Computed minimum direct gaps, crystals of two elements

The table below lists the minimum direct gaps of 7 crystals of two elements, which we calculate with TPSS in VASP. We relax the crystal structures with r2SCAN+D3(BJ) before these calculations. The mean atomic mass is not a calculated result. It follows from the formula.

| crystal | minimum direct gap (eV) | mean atomic mass (u) |
|---|---|---|
| BiS2 (C2/m) | 1.4 | 91.0 |
| MgCl2 (Pmma) | 4.7 | 31.7 |
| WSe3 (P-42_1m) | 0.8 | 105.2 |
| BiSe2 (C2/m) | 0.8 | 122.3 |
| V2O5 (P2_1/m) | 1.9 | 26.0 |
| BiTe2 (C2/m) | 0.4 | 154.7 |
| WSe3 (P4/ncc) | 0.4 | 105.2 |

As a rule, where the mean atomic mass is higher, the minimum direct gap is smaller. One departure is seen for BiSe2, whose mean atomic mass of 122.3 u is higher than the 105.2 u of WSe3 (P4/ncc), while its minimum direct gap of 0.8 eV is larger than the 0.4 eV of WSe3 (P4/ncc). The 3 crystals that contain selenium have a mean minimum direct gap of 0.7 eV, the others one of 2.1 eV.